We calculated the density and volume per atom of 14 crystals that contain tantalum with PBE, using VASP, and collect the values below. The mean atomic mass listed here is derived from the formula rather than calculated.

| crystal | structure | mean atomic mass (u) | density (g/cm³) | volume per atom (Å³) |
|---|---|---|---|---|
| Ta4H3 | I4/mmm | 103.83 | 15.27 | 11.3 |
| Ta4Ge3 | P6/mmm | 134.53 | 13.26 | 16.8 |
| Ta5Ru | P4/mmm | 167.64 | 15.92 | 17.5 |
| TaAs | I4_1md | 127.94 | 12.04 | 17.6 |
| Ta5Si | P6/mmm | 155.47 | 14.59 | 17.7 |
| TaAu2Mo2 | P-3m1 | 153.36 | 13.40 | 19.0 |
| Ta2Be | F-43m | 123.64 | 10.65 | 19.3 |
| Ta4Ga | Cmmm | 158.70 | 13.45 | 19.6 |
| ScTa | P4/mmm | 112.95 | 9.25 | 20.3 |
| Ta3BeAl | Pm-3m | 115.77 | 9.48 | 20.3 |
| CaTa3 | Cu3Au type | 145.73 | 11.74 | 20.6 |
| Ta2Ag | antifluorite | 156.59 | 12.60 | 20.6 |
| HfTa4F | I4/mmm | 153.55 | 12.28 | 20.8 |
| TaTe2H | I4mm | 109.29 | 8.68 | 20.9 |

The volume per atom is largest for TaTe2H at 20.9 Å³ and smallest for Ta4H3 at 11.3 Å³. The table shows a tendency for the volume per atom to drop as the density rises.

Ta4Ga and TaAs go against this tendency. Ta4Ga has the higher density (13.45 g/cm³ against 12.04 g/cm³), yet its volume per atom, 19.6 Å³, is larger than that of TaAs, 17.6 Å³. The atoms of Ta4Ga take up more room than those of TaAs, yet Ta4Ga has the higher density. This follows from its higher mean atomic mass, 158.70 u compared with 127.94 u. The comparison of Ta2Ag with Ta2Be gives one more exception. With 12.60 g/cm³, the density of Ta2Ag is higher than the 10.65 g/cm³ of Ta2Be, but the volume per atom of Ta2Ag is larger, 20.6 Å³ against 19.3 Å³. For Ta2Ag, the larger volume per atom is outweighed by heavier atoms. Its mean atomic mass is 156.59 u, compared with 123.64 u for Ta2Be, which makes Ta2Ag the denser of the two. Volumes from PBE are usually slightly larger than measured ones, which makes the densities slightly too low.